Calculated density of states near the Fermi level, volume per atom and basal-plane product of resistivity and mean free path for crystals of two elements

For 15 crystals of two elements we calculated the density of states near the Fermi level, volume per atom and basal-plane product of resistivity and mean free path with PBEsol, using VASP, and the results are collected in the table below. The mean atomic mass needs no calculation, as it follows from the formula alone.

\begin{tabular}{lrrrrr}
\hline
crystal & structure & DOS within 0.2 eV of the Fermi level (states/eV per atom) & volume per atom (Å³) & mean atomic mass (u) & basal-plane product of resistivity and mean free path (×10⁻¹⁶ Ω m²) \\
\hline
Li2F & CdI2 type & 0.13 & 11.8 & 11 & 13.9 \\
ScBe5 & P6/mmm & 0.26 & 10.2 & 15 & 11.8 \\
Li3Zn2 & R-3m & 0.34 & 14.6 & 30 & 8.8 \\
TiAl2 & P-3m1 & 0.93 & 16.3 & 34 & 7.0 \\
ZrB2 & P6/mmm & 0.10 & 10.1 & 38 & 22.1 \\
Al2Ru & P4/mmm & 0.37 & 16.6 & 52 & 9.3 \\
InCu5 & P-62m & 0.30 & 12.9 & 72 & 9.3 \\
LaZn5 & P6/mmm & 0.39 & 17.4 & 78 & 20.2 \\
Cu2Pt & CdI2 type & 0.35 & 12.8 & 107 & 7.1 \\
In2Ag & I4/mcm & 0.40 & 21.8 & 113 & 9.1 \\
MgPb & NiAs type & 0.50 & 27.5 & 116 & 10.5 \\
GaPb & NiAs type & 0.40 & 25.9 & 138 & 11.4 \\
InHg & R-3m & 0.40 & 24.6 & 158 & 8.7 \\
PtIr & WC type & 1.68 & 14.6 & 194 & 5.1 \\
AuIr & WC type & 1.38 & 15.5 & 195 & 6.9 \\
\hline
\end{tabular}

On the whole, crystals with a higher density of states near the Fermi level tend to have a smaller basal-plane product of resistivity and mean free path, although the trend is not without exceptions. A counterexample is MgPb, whose density of states near the Fermi level (0.50 states/eV per atom) is higher than that of Cu2Pt (0.35 states/eV per atom) but whose basal-plane product of resistivity and mean free path (10.5 ×10⁻¹⁶ Ω m²) is larger than the value for Cu2Pt (7.1 ×10⁻¹⁶ Ω m²). Across the table, the basal-plane product of resistivity and mean free path ranges from 5.1 ×10⁻¹⁶ Ω m² for PtIr to 22.1 ×10⁻¹⁶ Ω m² for ZrB2.